### Films that contain copper: work function and mean nearest-neighbour distance

All values in the table below are results of calculations with PBE in the unnamed code. They give the work function and mean nearest-neighbour distance of 14 films that contain copper.

| crystal | crystal structure | film | work function (eV) | mean nearest-neighbour distance (Å) |
|---|---|---|---|---|
| MnCuAs(010) | Pnma | 5.5 Å | 4.442 | 2.4328 |
| AlNiCu(010) | Cm | 6.8 Å | 4.387 | 2.4448 |
| Al4CuIr(11-20) | R-3m | 8.3 Å | 4.476 | 2.4783 |
| Al2Cu(110) | antifluorite | 16.4 Å | 4.520 | 2.4999 |
| Al2CuIr(110) | Cmme | 8.7 Å | 4.715 | 2.5286 |
| Cu3Sb(100) | Pmmn | 6.4 Å | 4.487 | 2.5826 |
| Al4Cu3(100) | C2/m | 8.7 Å | 4.315 | 2.5876 |
| Ni2Cu2Ag2AuSn(110) | – | 9 Å, Au at the surface | 4.633 | 2.5998 |
| Cu2Au2SiSn3(010) | – | 11 Å, Si at the surface | 4.701 | 2.6042 |
| Cu2Sb(001) | P4/nmm | 6.1 Å | 4.727 | 2.6183 |
| Cu2Rh3Ir(100) | – | 13 Å, Cu at the surface | 4.796 | 2.6468 |
| InNi2Cu2Ag2Sn(110) | – | 9 Å, In at the surface | 4.418 | 2.6471 |
| Hf2CuPt(110) | P4/mmm | 9.4 Å | 4.011 | 2.7361 |
| CuAuSn8(010) | C222 | 12.2 Å | 4.009 | 2.7858 |

A relation between the work function and the mean nearest-neighbour distance is not apparent from these data. Of all crystals listed, Cu2Rh3Ir(100) has the largest work function (4.796 eV) and CuAuSn8(010) the smallest (4.009 eV). A mean work function of 4.662 eV is found for the 3 crystals that contain iridium, and one of 4.423 eV for the rest.